Using VASP 6.6.1 at the PBE+D3(BJ) level, we obtain the density, band gap and minimum optical phonon frequency of 15 crystals of three elements, listed in the table.

| crystal | structure | density (g/cm³) | band gap (eV) | min. optical phonon at Γ (cm⁻¹) |
|---|---|---|---|---|
| TaAsCl8 | P2 | 3.28 | 2.272 | -32.7 |
| LaInTe3 | P3m1 | 5.71 | 0.668 | 24.0 |
| SnPbO2 | P4mm | 7.97 | 0.600 | 97.2 |
| RhAsI | P3m1 | 7.69 | 0.000 | 100.7 |
| CdGeCl6 | R3 | 3.26 | 2.454 | 48.6 |
| Li2ICl | P4mm | 3.28 | 4.670 | 114.4 |
| GePN3 | Amm2 | 4.08 | 0.764 | -80.0 |
| HfSeS | P2_1/m | 6.96 | 0.537 | 58.7 |
| In2BiSb | P4mm | 8.17 | 0.000 | 45.5 |
| LiAlBr4 | Cmmm | 3.99 | 2.395 | -56.3 |
| Cd2SeS | P-4m2 | 5.19 | 0.782 | 44.3 |
| ZrSnSe4 | C2/m | 5.77 | 0.000 | 30.7 |
| KNaF2 | R-3m | 2.67 | 6.132 | 139.9 |
| TaReS4 | Pm | 7.79 | 0.589 | 131.1 |
| Pd3P2S8 | P-3m1 | 3.65 | 1.389 | 79.2 |

Averaging over the 3 crystals that contain chlorine, we obtain a band gap of 3.132 eV. The remaining crystals average 1.155 eV. The density and the band gap tend to run in opposite directions: where the density is higher, the band gap is usually smaller. A comparison of SnPbO2 and ZrSnSe4 runs against this tendency. SnPbO2 has the higher density of the two (7.97 g/cm³ against 5.77 g/cm³), while its band gap (0.600 eV) is larger than that of ZrSnSe4 (0.000 eV). Band gaps calculated with PBE+D3(BJ) are usually smaller than measured gaps. In this table, a negative frequency stands for an imaginary one. An imaginary frequency shows that the structure is not stable in this form.